**Outward shift of the neighbours and maximum shift of a host atom of point defects in crystals that contain hafnium**

The table lists outward shift of the neighbours and maximum shift of a host atom for 10 point defects in crystals that contain hafnium, calculated with SevenNet-l3i5 in SevenNet.

| crystal | crystal structure | defect | mean outward shift of neighbours (Å) | max. shift of a host atom (Å) |
|---|---|---|---|---|
| HfTiO4 | P2_1/m | Hf-on-Ti antisite, cell of 24 atoms | 0.08 | 0.448 |
| HfGeO4 | I4_1/a | O vacancy, cell of 23 atoms | -0.35 | 0.350 |
| HfC | P6_3/mmc | C vacancy, cell of 31 atoms | 0.06 | 0.096 |
| Zr2HfN3 | I4/mmm | Hf-on-Zr antisite, cell of 30 atoms | -0.06 | 0.064 |
| ZrHf2Se6 | – | Se vacancy (next to 2 Hf and 1 Zr), sheet, cell of 26 atoms | 0.34 | 0.356 |
| ZrHf5N6 | P-3m1 | Zr-on-Hf antisite (site 2 of 3), cell of 36 atoms | 0.04 | 0.043 |
| HfTi2N3 | I4/mmm | N vacancy (next to 1 Hf and 5 Ti), cell of 29 atoms | 0.03 | 0.049 |
| HfZn2O4 | spinel | O vacancy, cell of 27 atoms | -0.17 | 0.455 |
| Zr3HfO8 | Amm2 | O vacancy (site 1 of 6), cell of 23 atoms | -0.06 | 0.199 |
| HfO2 | P2_1/c | O vacancy (4-fold site), cell of 23 atoms | -0.01 | 0.059 |

No clear link between outward shift of the neighbours and maximum shift of a host atom appears in these data.